Computed maximum zone-centre phonon frequency without LO shift and mean nearest-neighbour distance of crystals that contain lead

Here 7 crystals that contain lead are listed with maximum zone-centre phonon frequency without LO shift and mean nearest-neighbour distance. These values were calculated in MACE with MACE-MPA-0.

```
crystal	max. phonon at Γ, no LO shift (cm⁻¹)	mean nearest-neighbour distance (Å)
HfSi2PbO8 (P3)	1011.04	1.696
HfSiGePbO8 (P2)	711.50	1.900
ZrSiPb2O6 (P4mm)	857.62	2.058
Sc2CdPbO6 (P-6m2)	580.45	2.122
Ca2PbP2 (P-4m2)	234.49	2.965
Pb2SeS (R-3m)	179.16	3.044
PbBiSbTe4 (I-4m2)	109.08	3.091
```

A higher maximum zone-centre phonon frequency without LO shift mostly goes with a smaller mean nearest-neighbour distance. This is a tendency, not a strict rule. One exception is ZrSiPb2O6. Its maximum zone-centre phonon frequency without LO shift of 857.62 cm⁻¹ exceeds the 711.50 cm⁻¹ of HfSiGePbO8. Its mean nearest-neighbour distance, 2.058 Å, is nevertheless larger than the 1.900 Å of HfSiGePbO8.